## Results for crystals of four elements: calculated density and mean nearest-neighbour distance

Listed below are the density and mean nearest-neighbour distance of 11 crystals of four elements, as obtained from calculations at the PET-MAD-S 1.6+D3(BJ) level with UPET 0.3.1. The mean atomic mass given in the table is not a calculated quantity. It follows directly from the chemical formula.

```
crystal,density (g/cm³),mean atomic mass (u),mean nearest-neighbour distance (Å)
GaInCu2S4 (I-42m),4.7,54.98,2.31
AlInSbAs (Pmn2_1),4.9,84.62,2.54
SrBiS2F (P4/nmm),5.6,75.94,2.55
CuBiPCl (P3m1),5.5,84.74,2.34
SiGeN2O (Cc),3.8,28.95,1.69
AlGa3As2P2 (Cm),4.4,55.99,2.38
ZnCdSeS (R3m),5.1,72.21,2.40
AlGaIn2P4 (P3m1),4.1,56.28,2.42
Cs2InAgF6 (Fm-3m),5.4,60.25,2.34
LuYAl2O6 (R32),7.0,41.38,1.94
ZnBeTeSe (Pmm2),5.1,70.24,2.45
```

A positive relation between mean nearest-neighbour distance and mean atomic mass is apparent. Crystals whose mean nearest-neighbour distance is larger generally have a higher mean atomic mass, though not in every case. ZnBeTeSe and CuBiPCl go against this tendency. ZnBeTeSe has the larger mean nearest-neighbour distance of the two (2.45 Å against 2.34 Å). Yet its mean atomic mass is lower: 70.24 u against 84.74 u. GaInCu2S4 and CuBiPCl have nearly the same mean nearest-neighbour distance (2.31 Å and 2.34 Å), yet their mean atomic mass values differ clearly, at 54.98 u against 84.74 u.